**Computed band gaps for a set of crystals of three elements**

The following table gives calculated values for the band gaps of 15 crystals of three elements. The calculations were carried out in VASP 6.6.1 with G0W0@PBE. It should be mentioned that the crystal structures were taken from an earlier relaxation with PBEsol. Unlike the other columns, the mean atomic mass does not come from the calculations but from the formula of each crystal.

| crystal | structure | mean atomic mass (u) | band gap (eV) |
|---|---|---|---|
| BaAl2Te4 | I422 | 100 | 2.292 |
| KNaI2 | R-3m | 79 | 5.947 |
| CsRbCl2 | P4/mmm | 72 | 7.546 |
| CsCdCl3 | cubic perovskite | 70 | 3.532 |
| ZnCd2S3 | P3m1 | 64 | 2.134 |
| YTaO4 | P-4m2 | 56 | 3.654 |
| ZrHfO4 | I-4m2 | 56 | 5.900 |
| HfTiO4 | Pmmn | 48 | 3.748 |
| CaBe2As2 | P-3m1 | 42 | 1.397 |
| NaNbO2 | P6_3/mmc | 37 | 2.158 |
| LiIO3 | P6_3 | 36 | 4.987 |
| Mg2ZnO3 | I4/mmm | 27 | 4.351 |
| ScAlN2 | C2/m | 25 | 1.950 |
| MgAl2C2 | P-3m1 | 20 | 2.448 |
| Li8S3O | Pm-3m | 14 | 4.788 |

The band gap does not follow the mean atomic mass in any clear way here.